Below are elastic constant C12, shear modulus and band gap of 18 crystals of space group P-4m2, all computed with PBEsol using VASP.

```
crystal      C12 (GPa)  shear modulus (GPa)  band gap (eV)
LiIn3Sb2Te2         16                   15           0.18
LiAl3As2Se2         20                   25           1.76
In2BiSb             22                   16           0.00
Al2GaIn3Sb6         22                   24           0.19
AlInBi2             22                   17           0.00
B2SbP               24                  112           0.47
SiSn2Pb             24                   21           0.00
Mg4Te3Se            24                   12           2.10
Al2Ga2SbAs3         25                   37           0.66
SiC3                25                  264           1.14
TlCuTe2             27                   16           0.00
CsKMgS2             33                    9           1.99
Na3Ag3I2O2          35                   16           0.44
In3AuP2Te2          37                   20           0.00
NbSi3C4             52                   94           0.00
HfSiC2              65                   38           0.00
InBN2               73                  114           0.77
La2O3               76                   39           2.17
```

Sorting by the band gap gives no clear trend in the shear modulus.